Screening results: longitudinal speed of sound, bulk modulus and Young's modulus for crystals that contain tin

The table below lists the longitudinal speed of sound, bulk modulus and Young's modulus of 15 crystals that contain tin, all calculated with MACE-MPA-0+D3(BJ) in MACE 0.3.16.

| crystal | longitudinal speed of sound (km/s) | bulk modulus (GPa) | Young's modulus (GPa) |
|---|---|---|---|
| Hf3SnO8 (P-43m) | 5.5 | 229 | 129.51 |
| HfTi2SnO8 (Imm2) | 7.3 | 206 | 243.70 |
| SiGeSn2O8 (Imm2) | 7.3 | 205 | 238.94 |
| HfGeSn2O8 (P2/m) | 6.7 | 195 | 249.00 |
| HfGe2SnO8 (Cmm2) | 6.8 | 195 | 262.10 |
| SiSn3C4 (P-43m) | 6.5 | 172 | 175.32 |
| Zr2HfSnO8 (C222) | 5.9 | 159 | 89.79 |
| Mg4GeSnO8 (P2/m) | 7.5 | 145 | 223.75 |
| Ba2SrSn3O9 (Cmmm) | 6.2 | 142 | 215.42 |
| Ba3Sn2O7 (I4/mmm) | 5.5 | 118 | 162.21 |
| Zn2Sn2AsP3 (C2) | 5.0 | 77 | 83.98 |
| Sr6GeSnO2 (Pmma) | 4.6 | 51 | 96.01 |
| MgSn5O6 (Cm) | 3.6 | 49 | 43.85 |
| Li4Sn2S5O (Cm) | 4.5 | 40 | 43.47 |
| CsRbSnBr6 (F-43m) | 2.2 | 11 | 16.96 |

There is a general tendency for a higher longitudinal speed of sound to come with a higher Young's modulus, with some exceptions. Not every crystal fits, though. HfGeSn2O8 has a Young's modulus of 249.00 GPa against 223.75 GPa for Mg4GeSnO8, but its longitudinal speed of sound, at 6.7 km/s, is lower than the 7.5 km/s of Mg4GeSnO8. HfGe2SnO8 stands out with the highest Young's modulus in the table (262.10 GPa), and CsRbSnBr6 has the lowest Young's modulus (16.96 GPa).